For 15 crystals that contain niobium I have put together the volume per atom and density below. None of these numbers are measured. They come from PBE calculations run in VASP. Only the mean atomic mass is not a calculated value here. It is taken from the formula of each crystal.

```
crystal   structure  volume per atom (Å³)  mean atomic mass (u)  density (g/cm³)
NbC2          Pn-3m                 16.91                  39.0              3.8
ZrNbP2       P6/mmm                 22.27                  61.5              4.6
Zr2NbTe4      F-43m                 38.95                 112.3              4.8
NbTeS4         I422                 18.84                  58.1              5.1
Nb3As4        P-43m                 24.06                  82.6              5.7
Y3NbO2       P6/mmm                 18.17                  65.3              6.0
NbAs4            P1                 21.65                  78.5              6.0
NbSe2I       P4/mmm                 24.01                  94.4              6.5
NbSbO        P4/nmm                 18.65                  76.9              6.8
Nb2C3          C2/m                 10.36                  44.4              7.1
Nb2SnTe3       Cmmm                 25.73                 114.6              7.4
NbSnTe4      P6/mmm                 26.88                 120.3              7.4
Nb2MoO2      I4/mmm                 13.92                  62.8              7.5
NbTe             P1                 21.93                 110.3              8.3
NbRu3C        P-6m2                 14.01                  81.6              9.7
```

- The volume per atom ranges from 10.36 Å³ for Nb2C3 up to 38.95 Å³ for Zr2NbTe4.
- There is a tendency for a larger volume per atom to go with a higher mean atomic mass. It is a tendency, not a strict rule.
- An example that does not fit is ZrNbP2, whose volume per atom of 22.27 Å³ is larger than the 14.01 Å³ of NbRu3C, while its mean atomic mass, at 61.5 u, is lower than the 81.6 u of NbRu3C.